Calculated distance to the site's neighbours and density of states near the Fermi level of point defects in crystals that contain tantalum

We report the calculated distance to the site's neighbours and density of states near the Fermi level of 17 point defects in crystals that contain tantalum. All values come from PBEsol runs in VASP 6.6.1.

| crystal | crystal structure | defect | mean distance to neighbours (Å) | DOS within 0.4 eV of the Fermi level (states/eV per atom) |
|---|---|---|---|---|
| TaWO4 | Cmmm | N-doped, cell of 24 atoms | 1.991 | 0.439 |
| TaNb2N3 | P-6m2 | V-doped, cell of 24 atoms | 2.174 | 0.122 |
| TaVC2 | P4/mmm | N-doped, cell of 32 atoms | 2.207 | 0.493 |
| TaNb4N5 | Amm2 | 20% C | 2.224 | 0.334 |
| TaNb2CN2 | Imm2 | 25% Hf, +1.5% biaxial strain in the (001) plane | 2.227 | 0.381 |
| Ta3CrMo2N6 | P3m1 | 5.56% O | 2.240 | 0.464 |
| Ta8N5 | P4/mmm | 12.5% Sb | 2.241 | 0.471 |
| TiTaNbC3 | P-3m1 | 25% Sc | 2.281 | 0.289 |
| ZrTaCN | P4/mmm | O-doped, cell of 32 atoms | 2.338 | 0.326 |
| TaNbAsP | Imm2 | Zr-doped, cell of 36 atoms | 2.605 | 0.252 |
| TiTa3NbC5 | R3m | 16.7% Pb | 2.654 | 0.276 |
| Ti3TaSi4 | Pmmm | Al-doped, cell of 32 atoms | 2.750 | 0.582 |
| TaCo4Mo | F-43m | Nb-doped, cell of 24 atoms | 2.761 | 1.630 |
| TaNbAl6 | C2/m | Zn-doped, cell of 24 atoms | 2.798 | 0.210 |
| TaNb2Al12Mo | Pmmm | 8.33% Ge | 2.824 | 0.403 |
| TaRu | R-3m | Sc-doped, cell of 32 atoms | 2.868 | 1.009 |
| Ta3AlC2 | P6_3/mmc | 25% Cd | 3.062 | 0.282 |

No consistent trend connects the distance to the site's neighbours with the density of states near the Fermi level here.